### Calculated surface energy and mean nearest-neighbour distance of films that contain silicon

We calculated the surface energy and mean nearest-neighbour distance of 12 films that contain silicon at the CHGNet 0.3.0 level with the chgnet package. The values are listed in the table below.

| crystal | crystal structure | film | surface energy (J/m²) | mean nearest-neighbour distance (Å) |
|---|---|---|---|---|
| Ta3SiGe5(001) | C2 | 6.8 Å | 0.754 | 2.67 |
| BaPtSi(001) | P2_13 | 9.9 Å | 0.475 | 2.64 |
| VSi2(0001) | P6_422 | 12.6 Å | 0.829 | 2.48 |
| Pt2SiGe(100) | Pmn2_1 | 3.7 Å | 0.767 | 2.41 |
| PtSi(010) | Pnma | 3.6 Å | 0.929 | 2.38 |
| Ni3IrSi2Ge2(100) | I4mm | 6.9 Å | 0.478 | 2.37 |
| NiPdSi(10-10) | P-62m | 16.0 Å | 1.010 | 2.33 |
| NiPtSi2(100) | Pmn2_1 | 5.3 Å | 0.954 | 2.32 |
| MnCoSi(100) | Pnma | 8.6 Å | 1.277 | 2.30 |
| CoSi(001) | P2_13 | 4.4 Å | 1.062 | 2.28 |
| LiSiNO(100) | Pca2_1 | 7.9 Å | 1.210 | 1.70 |
| Si2N2O(110) | Cmc2_1 | 9.4 Å | 1.577 | 1.67 |

There is a general tendency for the surface energy to decrease as the mean nearest-neighbour distance increases. The trend does not hold for VSi2(0001) and Ni3IrSi2Ge2(100). The mean nearest-neighbour distance is larger for VSi2(0001) (2.48 Å) than for Ni3IrSi2Ge2(100) (2.37 Å), but the surface energy of VSi2(0001), 0.829 J/m², is higher than the 0.478 J/m² of Ni3IrSi2Ge2(100). With a mean nearest-neighbour distance of 2.38 Å for PtSi(010) and 2.37 Å for Ni3IrSi2Ge2(100), the two crystals are almost equal in this respect, but the surface energy is 0.929 J/m² for PtSi(010) and 0.478 J/m² for Ni3IrSi2Ge2(100).